The table lists density and formation energy for 9 crystals of two elements, calculated with r2SCAN+rVV10 in VASP. Mean atomic masses are taken from the formulas, not from the calculations.

| crystal | density (g/cm³) | formation energy (eV/atom) | mean atomic mass (u) |
|---|---|---|---|
| TaAu2 (I4/mmm) | 18.5 | 0.0284 | 192 |
| HgTe (NiAs type) | 9.6 | 0.0046 | 164 |
| AlPb3 (Cu3Au type) | 9.6 | 0.2135 | 162 |
| FeO (rock salt) | 6.2 | -1.3140 | 36 |
| CdS (WC type) | 5.8 | -0.5438 | 72 |
| NiO2 (rutile) | 5.8 | -0.8308 | 30 |
| CdS (zinc blende) | 4.8 | -0.8105 | 72 |
| GeF2 (P2_12_12_1) | 4.1 | -2.2164 | 37 |
| NaCl (Cmcm) | 2.2 | -2.0625 | 29 |

A higher formation energy mostly goes with a higher density in this set. Against the trend, CdS (zinc blende), although its formation energy (-0.8105 eV/atom) is higher than that of FeO (-1.3140 eV/atom), has a density of 4.8 g/cm³, which is lower than the 6.2 g/cm³ of FeO.